Results for crystals of space group I-4m2 that contain phosphorus: band gap and lattice parameter a

The table below lists the band gap and lattice parameter a of 6 crystals of space group I-4m2 that contain phosphorus, calculated with AM05 in VASP. The calculations do not produce the mean atomic mass, which is determined by the formula of each crystal.

| crystal | mean atomic mass (u) | band gap (eV) | a (Å) |
|---|---|---|---|
| Ga2CuPS2 | 49.68 | 0.49 | 3.77 |
| AlGa4P5 | 46.07 | 1.52 | 3.86 |
| InB2PN2 | 32.57 | 0.00 | 3.04 |
| GaB2PN2 | 25.06 | 0.78 | 2.97 |
| AlB2PN2 | 17.93 | 0.83 | 2.97 |
| B3PN2 | 15.24 | 1.09 | 2.77 |

- AlGa4P5 tops the table for lattice parameter a with 3.86 Å, while B3PN2 comes last with 2.77 Å.
- As a rule, though not in every case, the lattice parameter a is larger where the mean atomic mass is higher.
- The tendency does not hold for Ga2CuPS2 and AlGa4P5. The mean atomic mass is 49.68 u for Ga2CuPS2 and 46.07 u for AlGa4P5, while the lattice parameter a is 3.77 Å and 3.86 Å respectively, so the lattice parameter a of Ga2CuPS2 is smaller.
- The 3 crystals that contain gallium have a mean lattice parameter a of 3.53 Å, compared with 2.93 Å for the rest.